The table lists the calculated formation energy and mean nearest-neighbour distance of 11 crystals of space group P2/m, obtained with PBE in the unnamed code. Mean atomic masses derive from the formulas, not from the calculations.

```
crystal     mean atomic mass (u)  formation energy (eV/atom)  mean nearest-neighbour distance (Å)
AlAuSb4O12                    50                     −1.2206                               2.0288
SiGe3                         61                      0.0284                               2.4302
AlCuSb4O12                    43                     −1.3289                               2.0163
Pb4TeSeO2                    133                     −0.5882                               2.7982
HfTi2N3                       53                     −1.6681                               2.1595
AlAgSb4O12                    45                     −1.3075                               2.0157
Ge3SnO8                       39                     −1.5545                               1.9358
Ti3NbO8                       30                     −2.9013                               1.9817
Zr2HfTiN4                     58                     −1.6783                               2.2209
Cu3PtSn4                     108                     −0.1675                               2.6643
Y4N3F3                        45                     −2.3832                               2.2576
```

Ge3SnO8 has the smallest mean nearest-neighbour distance (1.9358 Å), and Pb4TeSeO2 the largest (2.7982 Å). In most cases the mean nearest-neighbour distance is larger where the mean atomic mass is higher. HfTi2N3 departs from this: its mean atomic mass is higher than that of Y4N3F3 (53 u against 45 u), yet its mean nearest-neighbour distance is smaller (2.1595 Å against 2.2576 Å). In the series AlCuSb4O12 2.0163 Å, AlAgSb4O12 2.0157 Å, AlAuSb4O12 2.0288 Å, where one element moves down a group of the periodic table, the mean nearest-neighbour distance does not change in one direction throughout.